Calculated mean nearest-neighbour distance, Debye temperature and bulk modulus for crystals of three elements

Below are the mean nearest-neighbour distance, Debye temperature and bulk modulus of 17 crystals of three elements. All values were calculated with PET-OMat-S using UPET 0.3.1.

```json
[
  {"crystal": "AgPN2", "structure": "I-42d", "mean nearest-neighbour distance (Å)": 1.85, "elastic Debye temperature (K)": 542.61, "bulk modulus (GPa)": 173.72},
  {"crystal": "NaNbO3", "structure": "R3c", "mean nearest-neighbour distance (Å)": 2.02, "elastic Debye temperature (K)": 455.60, "bulk modulus (GPa)": 99.83},
  {"crystal": "ScInN2", "structure": "P-4m2", "mean nearest-neighbour distance (Å)": 2.13, "elastic Debye temperature (K)": 403.14, "bulk modulus (GPa)": 125.50},
  {"crystal": "BaCrO3", "structure": "cubic perovskite", "mean nearest-neighbour distance (Å)": 2.16, "elastic Debye temperature (K)": 456.70, "bulk modulus (GPa)": 139.26},
  {"crystal": "W7MoN8", "structure": "Imm2", "mean nearest-neighbour distance (Å)": 2.17, "elastic Debye temperature (K)": 557.07, "bulk modulus (GPa)": 373.39},
  {"crystal": "ZrHf3N2", "structure": "Amm2", "mean nearest-neighbour distance (Å)": 2.24, "elastic Debye temperature (K)": 383.26, "bulk modulus (GPa)": 183.43},
  {"crystal": "Sc7InN8", "structure": "R-3m", "mean nearest-neighbour distance (Å)": 2.26, "elastic Debye temperature (K)": 766.60, "bulk modulus (GPa)": 192.40},
  {"crystal": "Ti4Ni7Ge6", "structure": "Im-3m", "mean nearest-neighbour distance (Å)": 2.48, "elastic Debye temperature (K)": 390.08, "bulk modulus (GPa)": 153.50},
  {"crystal": "TiNbCo6", "structure": "P4/mmm", "mean nearest-neighbour distance (Å)": 2.53, "elastic Debye temperature (K)": 500.49, "bulk modulus (GPa)": 199.17},
  {"crystal": "Li8TeS3", "structure": "Pm-3m", "mean nearest-neighbour distance (Å)": 2.54, "elastic Debye temperature (K)": 434.21, "bulk modulus (GPa)": 33.21},
  {"crystal": "TaNbP2", "structure": "Pc", "mean nearest-neighbour distance (Å)": 2.54, "elastic Debye temperature (K)": 471.99, "bulk modulus (GPa)": 196.95},
  {"crystal": "Pt4Bi5P3", "structure": "R3", "mean nearest-neighbour distance (Å)": 2.56, "elastic Debye temperature (K)": 207.96, "bulk modulus (GPa)": 103.31},
  {"crystal": "Ti3WSi4", "structure": "Pmm2", "mean nearest-neighbour distance (Å)": 2.62, "elastic Debye temperature (K)": 428.14, "bulk modulus (GPa)": 154.67},
  {"crystal": "Mg7Te5Se2", "structure": "R3m", "mean nearest-neighbour distance (Å)": 2.72, "elastic Debye temperature (K)": 195.41, "bulk modulus (GPa)": 36.24},
  {"crystal": "In3Sb2P", "structure": "P3m1", "mean nearest-neighbour distance (Å)": 2.73, "elastic Debye temperature (K)": 205.40, "bulk modulus (GPa)": 41.27},
  {"crystal": "BaAl3Cu", "structure": "I4mm", "mean nearest-neighbour distance (Å)": 2.76, "elastic Debye temperature (K)": 320.23, "bulk modulus (GPa)": 52.29},
  {"crystal": "K4CdP2", "structure": "R-3m", "mean nearest-neighbour distance (Å)": 2.94, "elastic Debye temperature (K)": 191.46, "bulk modulus (GPa)": 15.97}
]
```

At the top end of the mean nearest-neighbour distance column is K4CdP2 (2.94 Å), and at the bottom end is AgPN2 (1.85 Å). As a rough rule here, the larger the mean nearest-neighbour distance, the lower the Debye temperature. Compare TiNbCo6 with ScInN2. The mean nearest-neighbour distance is larger for TiNbCo6 (2.53 Å against 2.13 Å), but the Debye temperature of TiNbCo6 is higher (500.49 K against 403.14 K). The same happens with Sc7InN8 and NaNbO3. At 2.26 Å, Sc7InN8 has the larger mean nearest-neighbour distance (2.02 Å for NaNbO3), and still its Debye temperature of 766.60 K is higher than the 455.60 K found for NaNbO3. TaNbP2 and Pt4Bi5P3 have almost the same mean nearest-neighbour distance (2.54 Å and 2.56 Å), but their Debye temperature differs clearly, 471.99 K against 207.96 K.